Density and volume per atom for a set of crystals of three elements

Calculations with SevenNet-0 in SevenNet gave the density and volume per atom of 13 crystals of three elements, which are listed here. The mean atomic mass is derived from the formula of each crystal and is not a calculated quantity.

| crystal | density (g/cm³) | volume per atom (Å³) | mean atomic mass (u) |
|---|---|---|---|
| Ti3Zn2O8 (R-3m) | 4.447 | 11.558 | 31.0 |
| GeSnO4 (P2_1/m) | 5.626 | 12.560 | 42.6 |
| HfGeO4 (P-6m2) | 3.402 | 25.636 | 52.5 |
| Sn2TeO5 (C2/c) | 6.161 | 14.992 | 55.6 |
| SnSeS (R3m) | 4.833 | 26.312 | 76.6 |
| TaNb2P3 (P-3m1) | 7.816 | 16.277 | 76.6 |
| BaPbO3 (Imma) | 7.890 | 16.522 | 78.5 |
| Sn6SeS5 (P2/m) | 5.154 | 25.549 | 79.3 |
| LaPd2Si2 (I4/mmm) | 7.326 | 18.491 | 81.6 |
| TiNbMo2 (Imm2) | 8.355 | 16.530 | 83.2 |
| Pt2SiGe (Pmc2_1) | 12.447 | 16.372 | 122.7 |
| Co2PtIr (I-4m2) | 16.046 | 13.069 | 126.3 |
| ZrHf5N2 (C2) | 11.836 | 17.742 | 126.5 |

Of the crystals listed, SnSeS has the largest volume per atom (26.312 Å³) and Ti3Zn2O8 the smallest volume per atom (11.558 Å³). The volume per atom varies without clear dependence on the mean atomic mass in this table. Although BaPbO3 and Sn6SeS5 differ little in mean atomic mass, with 78.5 u and 79.3 u, the volume per atom is 16.522 Å³ for BaPbO3 and 25.549 Å³ for Sn6SeS5.